# Calculated minimum direct gaps for crystals that contain oxygen

Using CP2K 2026.2 with PBE, the minimum direct gaps were calculated for 10 crystals that contain oxygen, and the results are collected in the table below. For the relaxation of the crystal structures, r2SCAN was used, a different method from the one behind these values. The mean atomic mass is included for comparison. It is found from the formula rather than from the calculations.

```
crystal,structure,mean atomic mass (u),minimum direct gap (eV)
K3VO4,I-42m,29.03,3.814
NbAlO4,P-4m2,30.65,2.150
ZrTeH2O6,R-3,31.68,3.181
GeO2,P4_12_12,34.88,3.490
Y2O3,Pccn,45.16,3.216
HfTiO4,P2_1,48.39,2.531
AlBiO3,R-3c,56.79,2.584
Sn2Bi2O7,Fd-3m,69.76,2.880
Ba2PbO4,Pbam,77.98,1.646
BaBiO3,C2/m,78.86,1.047
```

On the whole, the minimum direct gap tends to be smaller where the mean atomic mass is higher. Y2O3 and NbAlO4 go against this tendency. Y2O3 has the higher mean atomic mass of the two (45.16 u against 30.65 u), but its minimum direct gap (3.216 eV) is larger than that of NbAlO4 (2.150 eV). A further exception is Sn2Bi2O7. Its mean atomic mass is higher than that of HfTiO4 (69.76 u compared with 48.39 u), yet its minimum direct gap (2.880 eV) is larger than that of HfTiO4 (2.531 eV). The minimum direct gap ranges from 1.047 eV for BaBiO3 up to 3.814 eV for K3VO4.